Data: Debye temperature and minimum optical phonon frequency of 11 crystals of space group R3m, each value calculated in UPET with PET-OMat-S.

| crystal | elastic Debye temperature (K) | min. optical phonon at Γ (cm⁻¹) |
|---|---|---|
| Y2Sc4GaN7 | 624.98 | 61.85 |
| GaBP2 | 578.93 | 126.47 |
| Zr2Hf2CN3 | 542.34 | 87.25 |
| Si3Sn | 390.20 | 74.77 |
| Al3Ga2As4P | 372.11 | 48.19 |
| GaAlAs2 | 348.12 | 64.44 |
| SrTiNi2As2 | 330.64 | 72.13 |
| Zn4CdS5 | 317.40 | 39.85 |
| Zn5Te2S3 | 268.43 | 31.04 |
| Mg5Hg2TeS6 | 238.29 | 22.22 |
| MgIn3Pt2 | 174.12 | 48.35 |

In most cases, a crystal whose minimum optical phonon frequency is higher also has a higher Debye temperature. Compare Si3Sn with Y2Sc4GaN7: the minimum optical phonon frequency is 74.77 cm⁻¹ and 61.85 cm⁻¹, so Si3Sn has the higher minimum optical phonon frequency. The Debye temperature of Si3Sn (390.20 K) is nevertheless lower than that of Y2Sc4GaN7 (624.98 K). Likewise, SrTiNi2As2 has a higher minimum optical phonon frequency than Al3Ga2As4P (72.13 cm⁻¹ vs. 48.19 cm⁻¹) and nevertheless a lower Debye temperature (330.64 K vs. 372.11 K). Highest value of minimum optical phonon frequency: GaBP2, 126.47 cm⁻¹. Lowest value: Mg5Hg2TeS6, 22.22 cm⁻¹. Compare Al3Ga2As4P and MgIn3Pt2: minimum optical phonon frequency 48.19 cm⁻¹ and 48.35 cm⁻¹, Debye temperature 372.11 K and 174.12 K. The first pair is close, the second is not.